## Computed band gaps of crystals of space group Fd-3m

This table gives calculated values of the band gaps for 15 crystals of space group Fd-3m. The calculations used PBEsol and were carried out in CP2K 2026.2. Structural relaxation preceded these calculations and was performed with r2SCAN. The mean atomic mass given in the table is not a result of the calculations. It follows directly from the chemical formula.

| crystal | band gap (eV) | mean atomic mass (u) |
|---|---|---|
| SiO2 | 6.3 | 20 |
| KTaO3 | 3.4 | 54 |
| NaTaO3 | 2.8 | 50 |
| LiTaO3 | 2.8 | 47 |
| Lu2Hf2O7 | 2.7 | 74 |
| Lu2Ti2O7 | 2.6 | 51 |
| Sc2Hf2O7 | 2.4 | 51 |
| Sc2Zr2O7 | 1.8 | 35 |
| TaTlO3 | 0.3 | 87 |
| Os2Bi2O7 | 0.0 | 83 |
| In2Os2O7 | 0.0 | 66 |
| HfTe2 | 0.0 | 145 |
| Nb2CN | 0.0 | 53 |
| Pd | 0.0 | 106 |
| La2AsN | 0.0 | 92 |

Although the mean atomic mass of KTaO3 (54 u) is close to that of Nb2CN (53 u), the two crystals differ markedly in band gap: 3.4 eV against 0.0 eV. The table shows a tendency for the band gap to decrease as the mean atomic mass increases, such that crystals with a higher mean atomic mass mostly have a smaller band gap.

A counterexample is provided by KTaO3 and Sc2Zr2O7. With a mean atomic mass of 54 u, KTaO3 exceeds the 35 u of Sc2Zr2O7 in this respect, yet its band gap is larger: 3.4 eV, as opposed to 1.8 eV for Sc2Zr2O7. In the comparison of TaTlO3 with Nb2CN, the expected relation is again not observed: TaTlO3 shows the higher mean atomic mass (87 u versus 53 u), and yet its band gap of 0.3 eV is larger than the value of 0.0 eV for Nb2CN. A comparison of averages gives a mean band gap of 2.3 eV for the 11 crystals that contain oxygen, against 0.0 eV for all other entries.

It is well established that PBEsol usually underestimates band gaps relative to measurement.